### Values of outward shift of the neighbours and maximum shift of a host atom across selenium vacancies

The table below lists the outward shift of the neighbours and maximum shift of a host atom of 6 selenium vacancies, all calculated with SevenNet-0+D3(BJ) in SevenNet 0.13.0.

```
crystal   crystal structure                                             defect  mean outward shift of neighbours (Å)  max. shift of a host atom (Å)
CdSe               wurtzite                       Se vacancy, cell of 35 atoms                                  -0.4                           0.71
BiSe                  P-3m1         Se vacancy (site 1 of 3), cell of 35 atoms                                  -0.2                           0.37
Cd4TeSe3              P-43m                       Se vacancy, cell of 31 atoms                                   0.0                           0.63
Sc2TeSe2                  –  Se vacancy (6-fold site), sheet, cell of 34 atoms                                   0.1                           0.20
Hf2TeSe3             P2_1/m         Se vacancy (site 1 of 3), cell of 23 atoms                                   0.2                           0.18
SnSe2             CdI2 type                       Se vacancy, cell of 26 atoms                                   0.2                           0.25
```

- Crystals with a larger outward shift of the neighbours tend to have a smaller maximum shift of a host atom, though this is a tendency and not a strict rule.
- For the Se vacancy in Cd4TeSe3 and the Se vacancy in BiSe the rule breaks down. The outward shift of the neighbours is 0.0 Å for the Se vacancy in Cd4TeSe3 and -0.2 Å for the Se vacancy in BiSe, while the maximum shift of a host atom is 0.63 Å for the Se vacancy in Cd4TeSe3 and 0.37 Å for the Se vacancy in BiSe, so the maximum shift of a host atom of the Se vacancy in Cd4TeSe3 is larger.
- If we take only the 3 crystals that contain tellurium, the outward shift of the neighbours averages 0.1 Å. Over the remaining crystals it averages -0.1 Å.